Calculated maximum gap near the Fermi level and maximum atomic spin moment for point defects in crystals that contain silver

Each row is one of 11 point defects in crystals that contain silver. The columns give the maximum gap near the Fermi level and maximum atomic spin moment. These are calculated values (HSE06, VASP). Before these calculations, the structures were relaxed with a different method, PBE.

| crystal | crystal structure | defect | max. gap near the Fermi level (eV) | max. spin moment of an atom (μB) |
|---|---|---|---|---|
| Cs2InAgCl6 | Fm-3m | 8.33% Se | 1.12 | 0.563 |
| GaAgO2 | P6_3/mmc | Ga vacancy, cell of 31 atoms | 0.77 | 0.418 |
| K2AgBi | Cmcm | 25% Ge | 0.66 | 0.252 |
| YAgF4 | R-3m | Ag vacancy, cell of 23 atoms | 4.11 | 0.241 |
| AgI | I-4m2 | S-doped, +3% biaxial strain in the (001) plane, cell of 32 atoms | 1.86 | 0.238 |
| CuAgHgI4 | P222 | In-doped, cell of 28 atoms | 0.96 | 0.237 |
| AgBiP2Se6 | – | P-on-Se antisite (3-fold site), sheet, cell of 30 atoms | 1.33 | 0.183 |
| InAgPCl | Cm | 11.1% Mg, +4.5% biaxial strain in the (10-10) plane | 1.00 | 0.114 |
| CuAg3I4 | P-43m | H interstitial, cell of 33 atoms | 1.60 | 0.107 |
| In2CuAgTe4 | I-4 | Pb-doped, cell of 32 atoms | 0.32 | 0.096 |
| AgBiP2S6 | – | Si-doped, sheet, cell of 30 atoms | 2.22 | 0.060 |

Of all crystals in the table, the Ag vacancy in YAgF4 has the largest maximum gap near the Fermi level (4.11 eV). Pb-doped In2CuAgTe4 has the smallest maximum gap near the Fermi level (0.32 eV). Knowing the maximum gap near the Fermi level of a crystal in this table does not help you guess its maximum atomic spin moment.